Crystals that contain tin and their longitudinal speed of sound, band gap and Debye temperature

For 9 crystals that contain tin we ran r2SCAN calculations in VASP. The table shows the resulting longitudinal speed of sound, band gap and Debye temperature.

\begin{tabular}{lrrr}
\hline
crystal & longitudinal speed of sound (km/s) & band gap (eV) & elastic Debye temperature (K) \\
\hline
Be2SiSnSb4 (I-4) & 4.6 & 0.2 & 302.9 \\
SnTe2 (Fd-3m) & 2.5 & 0.0 & 138.1 \\
AuPd2Sn (P4/mmm) & 3.9 & 0.0 & 212.2 \\
Ti6AlSnC2 (Fm-3m) & 7.1 & 0.0 & 515.3 \\
Al3Ni4Sn (Im-3m) & 6.1 & 0.0 & 452.1 \\
Mg2Sn (antifluorite) & 5.1 & 0.2 & 354.7 \\
GeSn (P3m1) & 4.1 & 0.0 & 255.8 \\
TiSnO3 (P4mm) & 4.9 & 1.2 & 377.6 \\
SnO2 (P4\_2/mnm) & 7.1 & 1.7 & 550.4 \\
\hline
\end{tabular}

Crystals with a higher Debye temperature tend to have a higher longitudinal speed of sound as well, though not in every case. An example that breaks the pattern: TiSnO3 (Debye temperature 377.6 K, longitudinal speed of sound 4.9 km/s) and Mg2Sn (Debye temperature 354.7 K, longitudinal speed of sound 5.1 km/s). Although the Debye temperature of TiSnO3 is higher, its longitudinal speed of sound is lower.